A table of densities of states near the Fermi level for crystals that contain tin

We calculated the densities of states near the Fermi level for 9 crystals that contain tin, using PBEsol in SIESTA 5.4.2, and collected the results in the table that follows. All crystal structures had been relaxed with PBE before these calculations were run. The mean atomic mass isn't a result of the calculations. It follows directly from the formula.

| crystal | DOS within 0.2 eV of the Fermi level (states/eV per atom) | mean atomic mass (u) |
|---|---|---|
| In2CdSnO6 (P-6m2) | 0.10 | 55.7 |
| NiSnBi2O6 (Cm) | 0.06 | 69.1 |
| ZnCuSn (Fmmm) | 0.28 | 82.5 |
| Ni3Sn4 (C2/m) | 0.45 | 93.0 |
| CuAgSn (I4/mmm) | 0.31 | 96.7 |
| NiPdSn2 (Pmc2_1) | 0.31 | 100.6 |
| In2CuAg3Sn2 (Pm) | 0.38 | 106.8 |
| CuAuSn8 (C222) | 0.44 | 121.0 |
| AuPdSn8 (C222) | 0.41 | 125.3 |

Of all the crystals here, the density of states near the Fermi level is highest for Ni3Sn4 (0.45 states/eV per atom) and lowest for NiSnBi2O6 (0.06 states/eV per atom). There is a tendency here: where the mean atomic mass is higher, the density of states near the Fermi level is usually higher too. An exception is In2CuAg3Sn2: its mean atomic mass is higher than that of Ni3Sn4 (106.8 u against 93.0 u), yet its density of states near the Fermi level is lower (0.38 states/eV per atom against 0.45 states/eV per atom). These calculations don't tell us whether all of these crystals can actually be made, and some of them exist only on paper.